## Density and Young's modulus of crystals of space group Cm

The values in the following table, the density and Young's modulus of 21 crystals of space group Cm, were obtained from MACE-MPA-0+D3(BJ) calculations in MACE 0.3.16. The column with the mean atomic mass comes from the formula of each crystal, not from the calculations.

```
crystal,density (g/cm³),Young's modulus (GPa),mean atomic mass (u)
Bi5SbTe8S,7.530,46,147.97
Cd4HgTe5,6.087,30,128.82
Y2Bi2Te3Se3,6.566,48,121.55
GeSnSb4Te8,6.508,43,121.37
GeSnBi4Se8,7.210,40,118.50
Zn4Cd4Te7S,5.594,41,102.28
Ga3In3Sb4AsP,5.484,58,95.55
Ga3In3Sb4P2,5.378,59,91.88
HfSnSe2S2,6.130,56,86.54
W2MoSe2S4,7.489,118,83.31
Zn4TeSe3,5.387,63,78.25
Mg6Te5Se,3.759,34,71.90
In3Sb3SeS8,5.025,52,69.68
Al3Ga2Sb2As3,4.584,77,68.87
Ga4Se3S,4.761,52,68.48
Ta3NbN4O4,7.617,164,62.98
YGaInN3,5.915,112,52.58
LuGa3O6,6.759,150,48.01
Sc2SiGeO7,3.766,156,27.51
Sc3Al4GaN8,3.717,180,26.54
ScAlO3,3.783,195,23.99
```

The Young's modulus and the mean atomic mass largely run against each other: a higher Young's modulus usually comes with a lower mean atomic mass. One exception is Y2Bi2Te3Se3, which has a higher Young's modulus than Mg6Te5Se (48 GPa against 34 GPa) but a higher mean atomic mass (121.55 u against 71.90 u). If we separate the 3 crystals that contain scandium from the rest, their mean Young's modulus is 177 GPa, compared with 69 GPa for the rest.